# Computed maximum zone-centre phonon frequency without LO shift and volume per atom of crystals that contain nitrogen

Using the unnamed code and r2SCAN+rVV10, we determined the maximum zone-centre phonon frequency without LO shift and volume per atom of 10 crystals that contain nitrogen. The table summarizes these results.

```
crystal            max. phonon at Γ, no LO shift (cm⁻¹)  volume per atom (Å³)
In2PN (Pmc2_1)                                      528                 19.97
YIn2N3 (P-3m1)                                      586                 13.17
Li2SnN2 (P-3m1)                                     596                  9.91
YGa2N3 (P-3m1)                                      641                 11.04
GaInN2 (P3m1)                                       669                 13.35
AlGaPN (P3m1)                                       678                 15.39
BN (zinc blende)                                   1047                  5.87
Ba2SiN2Cl2 (C2/m)                                  1273                 25.83
Sr2SiN2Cl2 (C2/m)                                  1286                 22.38
BN (Fmm2)                                          1373                  8.92
```

The maximum zone-centre phonon frequency without LO shift ranged from 528 cm⁻¹ for In2PN to 1373 cm⁻¹ for BN (Fmm2). Within this set of crystals, the maximum zone-centre phonon frequency without LO shift showed no clear dependence on the volume per atom. A mean maximum zone-centre phonon frequency without LO shift of 594 cm⁻¹ was found for the 3 crystals that contain indium, and one of 985 cm⁻¹ for the rest.